Each of the 8 films that contain germanium in the table was calculated with PBEsol using GPAW, and the columns give their electron affinity, minimum direct gap and surface energy relative to the bulk and H2.

```json
[
  {"crystal": "GeSiC2(100)", "crystal structure": "P-4m2", "film": "7.9 Å, H-capped", "electron affinity (eV)": 2.75, "minimum direct gap (eV)": 2.132, "surface energy against bulk and H2 (J/m²)": -0.20},
  {"crystal": "SiGe(001)", "crystal structure": "C2/c", "film": "5.6 Å, H-capped", "electron affinity (eV)": 3.21, "minimum direct gap (eV)": 2.085, "surface energy against bulk and H2 (J/m²)": 0.43},
  {"crystal": "Si2Ge(11-20)", "crystal structure": "P3m1", "film": "3.9 Å, H-capped", "electron affinity (eV)": 2.95, "minimum direct gap (eV)": 2.054, "surface energy against bulk and H2 (J/m²)": 0.22},
  {"crystal": "SiGe3(11-20)", "crystal structure": "R3m", "film": "6.0 Å, H-capped", "electron affinity (eV)": 3.26, "minimum direct gap (eV)": 1.411, "surface energy against bulk and H2 (J/m²)": 0.31},
  {"crystal": "Si3Ge2Sn(010)", "crystal structure": "Imm2", "film": "6.0 Å, H-capped", "electron affinity (eV)": 3.50, "minimum direct gap (eV)": 1.011, "surface energy against bulk and H2 (J/m²)": 0.26},
  {"crystal": "Si3Ge2C(100)", "crystal structure": "I-4m2", "film": "3.7 Å, H-capped", "electron affinity (eV)": 3.43, "minimum direct gap (eV)": 0.962, "surface energy against bulk and H2 (J/m²)": -0.09},
  {"crystal": "SiGe4Sn(100)", "crystal structure": "Imm2", "film": "8.2 Å, H-capped", "electron affinity (eV)": 3.72, "minimum direct gap (eV)": 0.721, "surface energy against bulk and H2 (J/m²)": 0.33},
  {"crystal": "Si2Ge3Sn(010)", "crystal structure": "Imm2", "film": "18.2 Å, H-capped", "electron affinity (eV)": 3.70, "minimum direct gap (eV)": 0.432, "surface energy against bulk and H2 (J/m²)": 0.27}
]
```

Of the crystals listed, SiGe4Sn(100) has the largest electron affinity, 3.72 eV, and GeSiC2(100) the smallest, 2.75 eV. On the whole, the electron affinity is smaller where the minimum direct gap is larger. SiGe(001) and Si2Ge(11-20) show that the rule can fail. The minimum direct gap is larger for SiGe(001) (2.085 eV) than for Si2Ge(11-20) (2.054 eV), whereas the electron affinity is larger for SiGe(001) (3.21 eV) than for Si2Ge(11-20) (2.95 eV). Among the entries, 3 crystals contain tin. Their electron affinity averages 3.64 eV, while the others average 3.12 eV.